We calculate the density of states near the Fermi level, volume per atom and density of 19 crystals of space group Imm2. We use rev-vdW-DF2 and run the calculations in VASP. The table below shows the results. No calculation gives the mean atomic mass. We take it from the formula.

```
crystal      DOS within 0.2 eV of the Fermi level (states/eV per atom)  mean atomic mass (u)  volume per atom (Å³)  density (g/cm³)
AlIr3Pb2I2                                                         0.5                158.98                24.436            10.80
TiSi2C3                                                            0.4                 23.34                11.336             3.42
AlPt3Pb2I2                                                         0.4                160.05                26.351            10.09
AlPd3Pb2Br2                                                        0.4                115.06                24.380             7.84
AlPd3Pb2I2                                                         0.3                126.81                26.373             7.98
ZrSi4Ge2C3                                                         0.3                 38.49                14.844             4.31
SnC                                                                0.3                 65.36                17.865             6.08
HfSi4Ge2C3                                                         0.2                 47.21                14.747             5.32
TaSi2C3                                                            0.2                 45.53                11.571             6.53
ScB3N4                                                             0.2                 16.68                10.418             2.66
Si4Ge2PbC3                                                         0.2                 50.08                16.286             5.11
Si2GeC2                                                            0.2                 30.56                13.550             3.75
Si4Ge2SnC3                                                         0.2                 41.23                16.182             4.23
GePb3C2                                                            0.2                119.71                23.002             8.64
Ge3C2                                                              0.2                 48.38                14.176             5.67
Si3C2                                                              0.1                 21.66                12.303             2.92
Si3GeC2                                                            0.1                 30.15                13.240             3.78
SiGe5Sn4                                                           0.1                 86.61                28.144             5.11
Ge3C                                                               0.1                 57.48                17.309             5.51
```

The density of AlIr3Pb2I2 is 10.80 g/cm³. This is the highest value here. The lowest value belongs to ScB3N4, at 2.66 g/cm³. The table shows a trend. The mean atomic mass is usually higher in crystals whose density is higher. An exception is TaSi2C3 against SiGe5Sn4. Its density is higher (6.53 g/cm³ against 5.11 g/cm³), yet its mean atomic mass is lower (45.53 u against 86.61 u). SiGe5Sn4 has heavier atoms than TaSi2C3, but it is still less dense. The reason is space: 28.144 Å³ per atom for SiGe5Sn4, 11.571 Å³ for TaSi2C3. With density as mass over volume per atom, the larger volume wins.